We calculated the formation energy and lattice parameter a of 6 crystals of space group P6_3/mcm that contain silicon. The method was PET-OMAD-S, and the runs were done in UPET 0.3.1. The mean atomic mass is the exception among the columns. It follows from the formula alone.

```json
[
  {"crystal": "Nb5Si3", "formation energy (eV/atom)": -0.657, "a (Å)": 7.5281, "mean atomic mass (u)": 68.6},
  {"crystal": "Ti2Nb3Si3", "formation energy (eV/atom)": -0.762, "a (Å)": 7.4753, "mean atomic mass (u)": 57.3},
  {"crystal": "Hf5Si3", "formation energy (eV/atom)": -0.803, "a (Å)": 7.8248, "mean atomic mass (u)": 122.1},
  {"crystal": "Ti5Si3", "formation energy (eV/atom)": -0.836, "a (Å)": 7.3994, "mean atomic mass (u)": 40.4},
  {"crystal": "Hf3Ti2Si3", "formation energy (eV/atom)": -0.874, "a (Å)": 7.6737, "mean atomic mass (u)": 89.4},
  {"crystal": "Zr3Ti2Si3", "formation energy (eV/atom)": -0.909, "a (Å)": 7.7418, "mean atomic mass (u)": 56.7}
]
```

Put the mean atomic mass next to the lattice parameter a. Where the mean atomic mass is higher, the lattice parameter a is mostly larger as well. Compare Nb5Si3 with Zr3Ti2Si3. The mean atomic mass is 68.6 u for Nb5Si3 and 56.7 u for Zr3Ti2Si3. The lattice parameter a is 7.5281 Å for Nb5Si3 and 7.7418 Å for Zr3Ti2Si3. So here the trend breaks, since the lattice parameter a of Nb5Si3 is smaller. Hf5Si3 has the largest lattice parameter a here, 7.8248 Å. Ti5Si3 has the smallest, 7.3994 Å.